Below you find the change in volume per atom and distance to the site's neighbours for 11 point defects in crystals that contain oxygen. The numbers are calculated values. We used PET-OMat-S in UPET.

| crystal | crystal structure | defect | change in volume (%) | mean distance to neighbours (Å) |
|---|---|---|---|---|
| BaO | rock salt | Ca-doped, cell of 32 atoms | −2.07 | 2.625 |
| ZrSiO4 | I4_1/a | Nb-doped, cell of 24 atoms | −0.94 | 2.200 |
| Zn4SiGeO8 | P3m1 | N-doped, cell of 28 atoms | −0.38 | 1.717 |
| CdO | zinc blende | In-doped, cell of 32 atoms | −0.05 | 2.113 |
| SrCu2O2 | I4_1/amd | 25% N | 0.01 | 1.815 |
| ZrTi3O8 | Cmmm | Pd-doped, cell of 24 atoms | 0.48 | 2.025 |
| Ba3BPO3 | P6_3/mmc | Si-doped, cell of 48 atoms | 0.79 | 3.531 |
| InGaZnO4 | R3m | Ca-doped, cell of 28 atoms | 1.10 | 2.342 |
| AlAgSiO4 | I-4 | Ge-doped, cell of 35 atoms | 1.25 | 1.781 |
| LaYO3 | Cm | 11.1% N | 1.28 | 2.350 |
| AlAuO2 | R-3m | F-doped, cell of 28 atoms | 1.39 | 2.126 |

There is no clear link between the distance to the site's neighbours and the change in volume per atom here. The 3 crystals that contain silicon have a mean distance to the site's neighbours of 1.899 Å. For the others the mean is 2.366 Å.

In-doped CdO (2.113 Å) and F-doped AlAuO2 (2.126 Å) are nearly level in the distance to the site's neighbours. In the change in volume per atom they are clearly apart, at −0.05 % and 1.39 %. Si-doped Ba3BPO3 has the largest distance to the site's neighbours in the table, at 3.531 Å. N-doped Zn4SiGeO8 has the smallest distance to the site's neighbours, at 1.717 Å.